**Comparing net spin moment per atom, volume per atom and formation energy across crystals that contain iron**

The table lists the net spin moment per atom, volume per atom and formation energy of 15 crystals that contain iron. We calculate all values with PBEsol in VASP.

```
crystal              net moment per atom (μB)  volume per atom (Å³)  formation energy (eV/atom)
Fe7NiPt8 (Cmmm)                         1.459                13.330                     -0.1933
FeMoB (P-62m)                           0.409                10.142                     -0.4429
In2FeRuO6 (R3)                          0.355                11.327                     -1.2867
MnFe2Ni7Pd2 (Pmm2)                      1.185                11.489                     -0.0662
Fe2Ni3Pt3 (Pmm2)                        1.161                12.617                     -0.1373
FePO4 (P6_422)                          0.833                16.064                     -1.8571
Fe13Pt3 (P4/mmm)                        2.257                12.197                     -0.0177
FeAuO2 (C2/m)                           0.000                11.774                     -0.7970
Fe2CoNi2 (R-3m)                         1.542                10.694                      0.0299
Fe3Co2 (I4/mmm)                         2.258                10.989                     -0.0199
Fe4Ni (I4/mmm)                          2.164                11.125                      0.0502
Fe3Co5 (Amm2)                           1.893                10.704                      0.0783
SrFeSiO2 (P4/mmm)                       0.487                14.348                     -0.7316
Fe2CoNi2 (P4/n)                         1.613                10.818                      0.0452
Fe2Co3Cu2Pt7 (P4mm)                     0.980                13.166                     -0.1351
```

Crystals with a larger net spin moment per atom tend to have a higher formation energy as well. Fe3Co2 does not follow this trend. Its net spin moment per atom is larger than that of Fe3Co5 (2.258 μB against 1.893 μB), but its formation energy is lower (-0.0199 eV/atom against 0.0783 eV/atom). Calculations of this kind do not show whether all of these crystals can be made, and some of them exist only on paper.